Calculated density, band gap and volume per atom of crystals that contain calcium

The table below lists the density, band gap and volume per atom of 6 crystals that contain calcium, as calculated with r2SCAN+D3(BJ) in GPAW. It should be stated that the mean atomic mass follows from the formula alone and is not a calculated quantity.

```
crystal            density (g/cm³)  band gap (eV)  volume per atom (Å³)  mean atomic mass (u)
CaTe (rock salt)              4.36          1.921                31.905                  83.8
CaMg2AsN (P4/mmm)             3.50          0.509                16.832                  35.5
CaO (rock salt)               3.40          4.234                13.701                  28.0
CaC2 (I4/mmm)                 2.26          1.586                15.675                  21.4
Ca3MgO (Pm-3m)                2.21          0.000                24.097                  32.1
Ca4Li5Al3 (P2/m)              1.63          0.000                23.416                  23.0
```

Crystals with a larger band gap tend to have a higher density as well, although the relation is not strict. CaO and CaTe form an exception: the larger band gap belongs to CaO (4.234 eV, compared with 1.921 eV), whereas its density (3.40 g/cm³) is lower than that of CaTe (4.36 g/cm³).